Here we give the transverse speed of sound, longitudinal speed of sound and Poisson's ratio for 11 crystals that contain cadmium. These are calculated values, obtained with PBE in Quantum ESPRESSO 7.5.

```
crystal,transverse speed of sound (km/s),longitudinal speed of sound (km/s),Poisson's ratio
HgCdSe2 (P-4m2),1.48,3.104,0.354
CdTe (zinc blende),1.56,3.117,0.333
CdPb3F8 (Pm-3m),1.72,3.724,0.365
Cd3PbF8 (Pm-3m),1.82,4.187,0.383
MgCdSeS (P3m1),2.06,4.255,0.348
Sr3CdF8 (Pm-3m),2.40,4.809,0.334
ZnBe2CdTeSe3 (Pmm2),2.40,4.352,0.281
MgZn2CdO4 (Amm2),2.47,5.427,0.370
In2CdO4 (spinel),2.57,5.280,0.344
AlInCdO4 (R3m),2.58,5.757,0.374
CdAs2O6 (P-31m),3.16,5.993,0.307
```

The Poisson's ratio ranges from 0.281 for ZnBe2CdTeSe3 to 0.383 for Cd3PbF8. Across the table, the transverse speed of sound does not follow the Poisson's ratio in any obvious way. Although the Poisson's ratio of CdTe (0.333) is close to that of Sr3CdF8 (0.334), their transverse speed of sound differs clearly, at 1.56 km/s and 2.40 km/s.